The band gaps of some crystals that contain nitrogen

We calculated the band gaps of 9 crystals that contain nitrogen with GLLB-SC. The calculations were run in GPAW. The results are in the table. The crystal structures were relaxed with rev-vdW-DF2 before these calculations. Unlike the other columns, the mean atomic mass is not calculated. It is taken from the formula.

| crystal | structure | band gap (eV) | mean atomic mass (u) |
|---|---|---|---|
| AlB3P2N2 | P3m1 | 0.251 | 18.67 |
| BN | R3m | 6.945 | 12.41 |
| GaN | P-6m2 | 2.761 | 41.87 |
| B8PN7 | Fmm2 | 3.810 | 13.47 |
| MoSiBr4N2 | Amm2 | 2.801 | 58.96 |
| AlB2N3 | Cmcm | 4.781 | 15.10 |
| HgPI2N | Amm2 | 1.772 | 99.87 |
| AlB2N3 | Cm | 5.290 | 15.10 |
| BN | P-6m2 | 7.236 | 12.41 |

The band gap is largest for BN (P-6m2), at 7.236 eV. It is smallest for AlB3P2N2, at 0.251 eV. Crystals with a larger band gap mostly have a lower mean atomic mass. This is a trend, not a strict rule. MoSiBr4N2 does not fit the trend when compared with AlB3P2N2. It has the larger band gap of the two (2.801 eV and 0.251 eV). However, its mean atomic mass is higher (58.96 u and 18.67 u). Taking only the 3 crystals that contain phosphorus, the mean band gap is 1.944 eV. Taking all the others, it is 4.969 eV.